Crystals of two elements: volume per atom, density and formation energy

Using Quantum ESPRESSO with PBEsol, we calculated the volume per atom, density and formation energy of 14 crystals of two elements. Here are the numbers. The mean atomic mass column is derived from the formula alone and is not part of the computed results.

```
crystal     structure  volume per atom (Å³)  mean atomic mass (u)  density (g/cm³)  formation energy (eV/atom)
Y2S3            P-3m1                22.565                  54.8             4.03                     -2.0593
HfAu2          I4/mmm                17.881                 190.8            17.72                     -0.6194
Zr3C           P6_322                18.486                  71.4             6.42                     -0.4143
VPd            P4/mmm                13.627                  78.7             9.59                     -0.2225
AlCu3        P6_3/mmc                11.904                  54.4             7.59                     -0.2017
Bi4Te3           R-3m                33.733                 174.1             8.57                     -0.1624
Cr2C            P-3m1                 9.517                  38.7             6.75                     -0.1202
ZnCu             P4mm                12.319                  64.5             8.69                     -0.0665
PtS         rock salt                15.363                 113.6            12.28                     -0.0598
TaNb        CsCl type                17.555                 136.9            12.95                     -0.0012
Au2Ge        P6_3/mmc                17.576                 155.5            14.69                      0.0840
LiSc3            Immm                21.791                  35.5             2.70                      0.1199
Ag2O     antifluorite                15.033                  77.2             8.53                      0.2310
CuSi3           P-6m2                13.244                  37.0             4.63                      0.2690
```

For this set of crystals, knowing the volume per atom tells us little about the formation energy.